The table below gives the work function, density of states near the Fermi level and surface energy of 6 films with (010) faces, all calculated with revPBE in SIESTA.

| crystal | crystal structure | film | work function (eV) | DOS within 0.2 eV of the Fermi level (states/eV per atom) | surface energy (J/m²) |
|---|---|---|---|---|---|
| TiMo(010) | Cmmm | 6.9 Å | 4.08 | 1.33 | 2.21 |
| TiVSi4(010) | Amm2 | 5.2 Å | 4.20 | 0.75 | 1.84 |
| TcO2(010) | P2_1/c | 7.1 Å | 5.52 | 0.62 | 1.35 |
| TiSi(010) | Cmmm | 8.3 Å | 3.18 | 0.90 | 1.13 |
| Y2AlSi2Sn(010) | C2/m | 6.2 Å | 3.36 | 0.53 | 0.86 |
| Cu2AgSn(010) | P2_1/m | 8.9 Å | 4.21 | 0.30 | 0.77 |

- The surface energy is highest for TiMo(010) (2.21 J/m²) and lowest for Cu2AgSn(010) (0.77 J/m²).
- Crystals with a higher surface energy mostly have a higher density of states near the Fermi level as well, though not without exceptions.
- An exception is TiVSi4(010): its surface energy is higher than that of TiSi(010) (1.84 J/m² against 1.13 J/m²), yet its density of states near the Fermi level is lower (0.75 states/eV per atom against 0.90 states/eV per atom).
- The mean surface energy is 1.73 J/m² for the 3 crystals that contain titanium and 0.99 J/m² for the remainder.